### Computed values of minimum direct gaps for crystals that contain tin

Calculations with HSE06@PBE in GPAW 26.7.0 gave the minimum direct gaps of 12 crystals that contain tin, which are collected in this table. Before these calculations, all structures had been relaxed with r2SCAN+D3(BJ). No calculation was needed for the mean atomic mass, which followed from the formula.

```
crystal            mean atomic mass (u)  minimum direct gap (eV)
MgSnO2 (P4/nmm)                   43.75                      2.4
SnO2 (P6_3mc)                     50.24                      3.4
MgSn5O6 (Cm)                      59.49                      1.9
Zr2Sn2SeS7 (P3m1)                 60.27                      2.1
SnS2 (CdI2 type)                  60.94                      2.7
SnS2 (P6_3mc)                     60.94                      2.3
ZrHfSnS6 (P3m1)                   64.53                      2.6
CdSnO2 (P4mm)                     65.78                      1.4
CdSnO2 (P4/nmm)                   65.78                      1.7
GeSnSe2S2 (Pm)                    68.90                      1.1
Pt2SnS6 (P-31m)                   77.91                      2.0
Sn3Se5S (Cm)                      87.01                      1.3
```

No crystal in the table had a minimum direct gap above that of SnO2, which was 3.4 eV, or below that of GeSnSe2S2, which was 1.1 eV. Crystals with a larger minimum direct gap mostly had a lower mean atomic mass. One counterexample was ZrHfSnS6, whose minimum direct gap of 2.6 eV was larger than that of MgSn5O6, at 1.9 eV. Its mean atomic mass, 64.53 u, was nevertheless higher than the 59.49 u found for MgSn5O6. The values for Pt2SnS6 and CdSnO2 (P4mm) did not follow the tendency either. The minimum direct gap was 2.0 eV for Pt2SnS6 and 1.4 eV for CdSnO2 (P4mm), so it was larger for Pt2SnS6, and yet the mean atomic mass of Pt2SnS6, at 77.91 u, was higher than the 65.78 u of CdSnO2 (P4mm). The 3 crystals that contain selenium had a mean minimum direct gap of 1.5 eV, the others one of 2.3 eV.